**Crystals of space group P-6m2 and their calculated elastic constant C11, band gap and Young's modulus**

For 9 crystals of space group P-6m2, the elastic constant C11, band gap and Young's modulus were calculated with LDA, using VASP, and are collected in the table that follows. The mean atomic mass requires no calculation of the kind described above, since it is fixed by the formula.

```
crystal   C11 (GPa)  band gap (eV)  Young's modulus (GPa)  mean atomic mass (u)
TaNbN2        656.8           0.00                    608                    75
HfNbN2        590.7           0.00                    472                    75
TaNbC2        522.2           0.00                    340                    74
Au2PdPt       345.7           0.00                    153                   174
NaTaSeS       175.0           0.51                    131                    79
NaVSeS        160.8           0.23                    128                    46
NaNbSeS       168.5           0.54                    128                    57
Y4As2S3       121.5           0.00                     86                    67
CsBa2PI2       37.0           0.95                     32                   115
```

Among these crystals, TaNbN2 has the highest Young's modulus and CsBa2PI2 the lowest. On the whole, crystals with a higher elastic constant C11 also have a higher Young's modulus.